Properties of crystals that contain oxygen: shear modulus and Debye temperature

For each of 8 crystals that contain oxygen, the table records the shear modulus and Debye temperature as calculated with PET-OMat-S in UPET 0.3.1.

| crystal | shear modulus (GPa) | elastic Debye temperature (K) |
|---|---|---|
| Al2CoNiO6 (R3) | 109 | 749 |
| HfV3O8 (Immm) | 105 | 637 |
| Ni4SiGeO8 (F-43m) | 89 | 621 |
| SiTeO4 (Cmmm) | 88 | 599 |
| Ba2TiSnO6 (P4mm) | 82 | 493 |
| Mg2ZnCdO4 (R-3m) | 71 | 536 |
| TaFeO4 (Cmcm) | 44 | 372 |
| Ba2MnO3 (C2/c) | 30 | 293 |

Of the crystals listed, Al2CoNiO6 has the highest Debye temperature, at 749 K, and Ba2MnO3 the lowest, at 293 K. There is a general tendency for the shear modulus to be higher in crystals with a higher Debye temperature. One exception is Mg2ZnCdO4: its Debye temperature of 536 K is higher than the 493 K of Ba2TiSnO6, but its shear modulus, 71 GPa, is lower than that of Ba2TiSnO6, 82 GPa.